The following table summarizes the minimum direct gap and ionisation energy calculated for 11 films with (11-20) faces, where every calculation used HSE06+D3(BJ) in VASP. All calculations were carried out on structures that had been relaxed beforehand using r2SCAN.

| crystal | crystal structure | film | minimum direct gap (eV) | ionisation energy (eV) |
|---|---|---|---|---|
| ZnSe(11-20) | wurtzite | 8.1 Å | 3.2 | 6.5 |
| InGaZnO4(11-20) | R3m | 8.2 Å | 3.2 | 7.1 |
| ZnHgTeSe(11-20) | P3m1 | 4.3 Å | 2.8 | 6.2 |
| ZnCdO2(11-20) | P3m1 | 10.1 Å | 2.0 | 6.6 |
| ZnHgTeS(11-20) | P3m1 | 8.6 Å | 2.0 | 6.1 |
| CdHgSeS(11-20) | R3m | 8.6 Å | 1.9 | 6.2 |
| In2SbP(11-20) | P3m1 | 6.7 Å | 1.7 | 5.4 |
| In3P2N(11-20) | P3m1 | 5.9 Å | 1.6 | 5.6 |
| Ga2InSbAs2(11-20) | P3m1 | 8.5 Å | 1.5 | 5.2 |
| Al2GaIn2P5(11-20) | R3m | 6.0 Å | 1.3 | 5.9 |
| BaAgAs(11-20) | P6_3/mmc | 11.4 Å | 0.6 | 3.8 |

The ionisation energy and the minimum direct gap tend to increase together, so that crystals whose ionisation energy is higher mostly show a larger minimum direct gap. Not all pairs follow the trend. For Al2GaIn2P5(11-20), the ionisation energy is higher than for In2SbP(11-20) (5.9 eV against 5.4 eV), while the minimum direct gap of Al2GaIn2P5(11-20) (1.3 eV) is smaller than that of In2SbP(11-20) (1.7 eV). The 5 crystals that contain zinc have a mean ionisation energy of 6.5 eV, while the remaining ones average 5.3 eV.